**A table of formation energy and effective hole mass for crystals of space group Amm2**

Using r2SCAN+rVV10 in the unnamed plane-wave code, we calculated the formation energy and effective hole mass of 13 crystals of space group Amm2, and the results are listed below. Unlike the other columns, the mean atomic mass comes straight from the formula rather than from the calculations.

| crystal | formation energy (eV/atom) | hole mass (mₑ) | mean atomic mass (u) |
|---|---|---|---|
| Tl2ICl | -1.02 | 0.38 | 142.8 |
| In2ICl | -0.83 | 0.30 | 98.0 |
| YBi3Se2O4 | -1.69 | 0.55 | 93.8 |
| TaPb2BiO6 | -1.86 | 0.62 | 90.0 |
| NbPb2BiO6 | -1.82 | 0.63 | 81.2 |
| ZrGePb2O6 | -2.19 | 0.54 | 67.4 |
| Ba2NbBiO6 | -2.66 | 0.27 | 67.3 |
| Ta3VO10 | -2.82 | 2.76 | 53.8 |
| Ba2ZrGeO6 | -3.06 | 1.52 | 53.5 |
| Al4As3P | -0.63 | 0.29 | 45.5 |
| Sr2ZrGeO6 | -3.06 | 1.48 | 43.5 |
| SrNb6O16 | -3.01 | 2.50 | 39.2 |
| Ca2ZrGeO6 | -2.98 | 1.69 | 34.0 |

- A similar formation energy does not guarantee a similar effective hole mass. For Sr2ZrGeO6 the values are -3.06 eV/atom and 1.48 mₑ, for SrNb6O16 they are -3.01 eV/atom and 2.50 mₑ.
- A higher formation energy mostly comes with a smaller effective hole mass in this table, though not in every case.
- Exceptions exist. Take YBi3Se2O4: its formation energy, -1.69 eV/atom, is higher than that of Ba2NbBiO6, -2.66 eV/atom. Yet its effective hole mass, 0.55 mₑ, is larger than that of Ba2NbBiO6, 0.27 mₑ.
- A further exception is Ta3VO10 compared with Sr2ZrGeO6. Its formation energy is higher, -2.82 eV/atom against -3.06 eV/atom, but its effective hole mass of 2.76 mₑ is larger than the 1.48 mₑ of Sr2ZrGeO6.
- On average, the formation energy is -2.52 eV/atom for the 10 crystals that contain oxygen, and -0.83 eV/atom for the others.